**Crystals of space group R-3 and their calculated band gaps**

The following table gives calculated values of band gaps for 17 crystals of space group R-3. The calculations were carried out in VASP at the r2SCAN+rVV10 level. The geometries entering the calculations had been obtained earlier by relaxation with PBE. Unlike the other columns, the mean atomic mass was not calculated but derived from the formula of each crystal.

\begin{tabular}{lrr}
\hline
crystal & band gap (eV) & mean atomic mass (u) \\
\hline
LiTaO3 & 4.928 & 47.18 \\
ZnSiO3 & 4.244 & 28.29 \\
Li2TaPO6 & 3.956 & 32.18 \\
La2MgTiO6 & 3.611 & 44.60 \\
La2TiZnO6 & 3.461 & 48.71 \\
KSbP2O8 & 3.461 & 29.23 \\
CsBiF6 & 3.400 & 56.98 \\
Li2TaSbO6 & 3.383 & 41.26 \\
MgSnO3 & 3.207 & 38.20 \\
Li2TaNbO6 & 3.200 & 38.37 \\
Li2TaAsO6 & 3.059 & 36.57 \\
ZrMnO3 & 2.957 & 38.83 \\
Na2TaNbO6 & 2.652 & 41.58 \\
KSbN2O8 & 2.588 & 26.41 \\
Li2TaVO6 & 1.620 & 34.18 \\
MnSnO3 & 0.726 & 44.33 \\
MgRuO3 & 0.000 & 34.67 \\
\hline
\end{tabular}

Of all the crystals listed, LiTaO3 shows the largest band gap (4.928 eV) and MgRuO3 the smallest (0.000 eV). Sorting the crystals by mean atomic mass does not bring their band gap into any recognizable order. The comparison of La2MgTiO6 with MnSnO3 shows that a similar mean atomic mass (44.60 u and 44.33 u) can go along with a distinctly different band gap (3.611 eV and 0.726 eV). The band gap shows no uniform direction along Li2TaPO6 3.956 eV, Li2TaAsO6 3.059 eV, Li2TaSbO6 3.383 eV, even though only one element descends through its group in this series.

It should be kept in mind that such calculations cannot tell whether each of these crystals can be made, and several are known only on paper.